Table of computed mean nearest-neighbour distance and band gap for crystals that contain tin

This table collects the calculated mean nearest-neighbour distance and band gap of 8 crystals that contain tin. VASP serves for all calculations, which use rVV10.

\begin{tabular}{lrr}
\hline
crystal & mean nearest-neighbour distance (Å) & band gap (eV) \\
\hline
SiGeSn2O8 (I-4m2) & 1.782 & 1.12 \\
SnS2 (P4\_2/nmc) & 2.461 & 0.62 \\
SnPBr (P3m1) & 2.750 & 0.32 \\
Pt3SnSe4S4 (P2/m) & 2.527 & 0.15 \\
TiCdSnTe4 (R3m) & 2.903 & 0.00 \\
SnTeSe (P-3m1) & 2.925 & 0.00 \\
WSn3Te8 (P-6m2) & 3.035 & 0.00 \\
PtSn3Te8 (P-3m1) & 3.008 & 0.00 \\
\hline
\end{tabular}

The band gap and the mean nearest-neighbour distance run in opposite directions: where the band gap is larger, the mean nearest-neighbour distance is usually smaller. One exception is SnPBr: its band gap is larger than that of Pt3SnSe4S4 (0.32 eV against 0.15 eV), yet its mean nearest-neighbour distance is larger (2.750 Å against 2.527 Å).

These calculations do not show whether all of these crystals can be made, and some of them exist only on paper.